Crystals that contain magnesium, calculated band gap, mean nearest-neighbour distance, effective electron mass and formation energy

The table lists the band gap, mean nearest-neighbour distance, effective electron mass and formation energy of 10 crystals that contain magnesium, calculated with PBEsol in VASP 6.6.1.

```
crystal      structure  band gap (eV)  mean nearest-neighbour distance (Å)  electron mass (mₑ)  formation energy (eV/atom)
Mg3ZnTeSe3        Imma            0.6                                 2.70               0.507                     −0.9086
MgCuAgSiS4         I-4            1.5                                 2.24               0.221                     −0.6974
Mg3Zn3SeO5         R32            0.8                                 2.00               0.180                     −1.7305
MgCd2S3           P3m1            1.5                                 2.48               0.162                     −0.8816
Mg5HgTe5S           Cm            1.4                                 2.68               0.149                     −0.7797
Mg3Zn2CdTe6       P3m1            1.1                                 2.71               0.110                     −0.5851
Mg2ZnHgTe3S       Pmm2            0.5                                 2.58               0.106                     −0.6096
MgZnCd2Se4          Cm            1.0                                 2.53               0.099                     −0.7332
MgZnCd2Te4      P222_1            1.1                                 2.72               0.094                     −0.4875
Mg2CdHg3Te6         C2            0.3                                 2.80               0.038                     −0.4004
```

In most cases, a higher formation energy goes with a smaller effective electron mass. The tendency does not hold for MgCuAgSiS4 and MgCd2S3. Although MgCuAgSiS4 has the higher formation energy, −0.6974 eV/atom compared with −0.8816 eV/atom, its effective electron mass of 0.221 mₑ is larger than the 0.162 mₑ of MgCd2S3. Averaged over the 3 crystals that contain selenium, the effective electron mass is 0.262 mₑ, against 0.126 mₑ for the rest. Of the crystals listed, Mg3ZnTeSe3 has the largest effective electron mass (0.507 mₑ) and Mg2CdHg3Te6 the smallest effective electron mass (0.038 mₑ). Band gaps calculated with PBEsol are usually smaller than measured ones.